Calculated values only: densities of states near the Fermi level of 10 crystals that contain antimony, obtained with VASP at the LDA level. All calculations start from structures relaxed with r2SCAN. No calculation lies behind the mean atomic mass. It is fixed by the composition in the formula.

| crystal | structure | DOS within 0.2 eV of the Fermi level (states/eV per atom) | mean atomic mass (u) |
|---|---|---|---|
| Ti3Sb | Pm-3n | 1.74 | 66.34 |
| Sc2Sb | P4/nmm | 0.92 | 70.56 |
| MnRhSb | half-Heusler | 0.65 | 93.20 |
| Sb3Te2 | R-3m | 0.55 | 124.10 |
| AuSn2Sb2 | C222 | 0.47 | 135.58 |
| Mg6PdSb | Amm2 | 0.43 | 46.75 |
| NiSb2 | Pnnm | 0.42 | 100.74 |
| Sr2Ti2Sb2OF2 | I4/mmm | 0.41 | 63.17 |
| InNiPdSb | Pmn2_1 | 0.36 | 100.42 |
| SrCu2Sb2 | P4/nmm | 0.33 | 91.65 |

Within this set, the mean atomic mass cannot be read off from the density of states near the Fermi level.